Surface energy, mean nearest-neighbour distance and density of states near the Fermi level for a set of films with (100) faces

The surface energy, mean nearest-neighbour distance and density of states near the Fermi level were calculated for 11 films with (100) faces. The method is PBEsol. The program is the unnamed code.

```
crystal          crystal structure    film  surface energy (J/m²)  mean nearest-neighbour distance (Å)  DOS within 0.2 eV of the Fermi level (states/eV per atom)
Ni5Pd(100)                    C2/m  11.3 Å                   2.46                                2.407                                                      1.755
Ni4Mo(100)                    I4/m   5.7 Å                   3.25                                2.394                                                      1.345
AlGaNi4Re2(100)               C2/m   7.1 Å                   2.55                                2.407                                                      1.337
Co2W2SeC(100)               Pmn2_1   5.7 Å                   1.71                                2.037                                                      0.947
NiPdGe(100)                 Pmn2_1   3.9 Å                   1.65                                2.419                                                      0.943
FeNi(100)                       C2   8.1 Å                   2.39                                2.424                                                      0.903
MnGaNi2(100)                I4/mmm   5.6 Å                   2.12                                2.439                                                      0.684
Zr3HfN4(100)                  Imm2   6.3 Å                   2.75                                2.133                                                      0.632
Al3NiRu(100)                  I4mm   7.6 Å                   2.52                                2.460                                                      0.512
AuSn2(100)                    Pbca   3.5 Å                   0.60                                2.679                                                      0.462
Zr2SiGe(100)                Pmn2_1  11.5 Å                   1.89                                2.590                                                      0.448
```

Crystals with a larger mean nearest-neighbour distance mostly have a lower density of states near the Fermi level. Compare Ni5Pd(100) and Co2W2SeC(100). Ni5Pd(100) has a larger mean nearest-neighbour distance, 2.407 Å against 2.037 Å. Yet its density of states near the Fermi level is higher, 1.755 states/eV per atom against 0.947 states/eV per atom. The mean nearest-neighbour distance is largest for AuSn2(100) (2.679 Å) and smallest for Co2W2SeC(100) (2.037 Å).